The table below holds calculated values of Young's modulus and bulk modulus for 11 crystals of space group Fm-3m. All of them come from MACE-MPA-0 runs in MACE.

```
crystal	Young's modulus (GPa)	bulk modulus (GPa)
Mg7Ti	47.0	42.17
Mg7Mn	51.2	43.38
CaLaBi2O6	92.1	102.29
Ba2RuBiO6	126.7	123.99
Ba2RuSnO6	175.9	129.31
Ba2ScSbO6	226.1	136.94
BaCaRu2O6	152.0	168.30
Sr2SiGeO6	304.8	171.71
Ti2SnPbO6	223.4	182.94
ZnFe6HgC2	271.8	222.25
FeRu7	438.1	282.55
```

Crystals with a higher bulk modulus mostly have a higher Young's modulus as well. BaCaRu2O6 breaks the pattern relative to Ba2RuSnO6. Its bulk modulus is higher (168.30 GPa against 129.31 GPa), and still its Young's modulus is lower (152.0 GPa against 175.9 GPa). Of all entries, FeRu7 reaches the highest Young's modulus (438.1 GPa), while Mg7Ti stays at the lowest (47.0 GPa).